Using r2SCAN in the unnamed plane-wave code, we calculated the net spin moment per atom and degree of spin polarisation near the Fermi level of 13 crystals of four elements, and the results are collected in the table below. The crystal structures had already been relaxed with rVV10 before these calculations were made. The mean atomic mass needs no calculation of this kind, as it follows from the formula alone.

| crystal | mean atomic mass (u) | net moment per atom (μB) | degree of spin polarisation (%) |
|---|---|---|---|
| MnFeSeS (Pmm2) | 55.5 | 0.98 | 10 |
| TiCdSnTe4 (R3m) | 112.8 | 0.06 | 62 |
| MgTiSnTe4 (R3m) | 100.2 | 0.05 | 61 |
| TiHgSnTe4 (R3m) | 125.4 | 0.06 | 61 |
| TaMnTe2Se2 (P-6m2) | 108.2 | 0.58 | 1 |
| ReSnSe2S2 (Cm) | 87.8 | 0.23 | 25 |
| VSnAs2Cl2 (P2/m) | 65.1 | 0.24 | 38 |
| TiCrBr2O2 (Pmm2) | 48.6 | 0.67 | 100 |
| FeNi2Br5Cl (P3m1) | 67.6 | 0.89 | 100 |
| ReMoSe3S (P3m1) | 91.9 | 0.16 | 70 |
| Cd2FeBr5Cl (P3m1) | 79.5 | 0.44 | 100 |
| Mn2SbPSe6 (R3) | 73.6 | 0.80 | 98 |
| TaCrTe2Se2 (P-6m2) | 107.7 | 0.35 | 29 |

No crystal in the table has a net spin moment per atom above that of MnFeSeS, which comes to 0.98 μB, and none falls below that of MgTiSnTe4, at 0.05 μB. Where the mean atomic mass is higher, the net spin moment per atom is usually smaller. One pair that breaks the pattern is TaMnTe2Se2 and ReSnSe2S2. Although TaMnTe2Se2 has a higher mean atomic mass (108.2 u, compared with 87.8 u for ReSnSe2S2), its net spin moment per atom is larger (0.58 μB, compared with 0.23 μB). A further exception comes from FeNi2Br5Cl and TiCrBr2O2. The mean atomic mass of FeNi2Br5Cl is higher, 67.6 u compared with 48.6 u, but its net spin moment per atom of 0.89 μB is larger than the 0.67 μB found for TiCrBr2O2. Averaged over the 5 crystals that contain tin, the net spin moment per atom is 0.13 μB. For the others, it is 0.61 μB.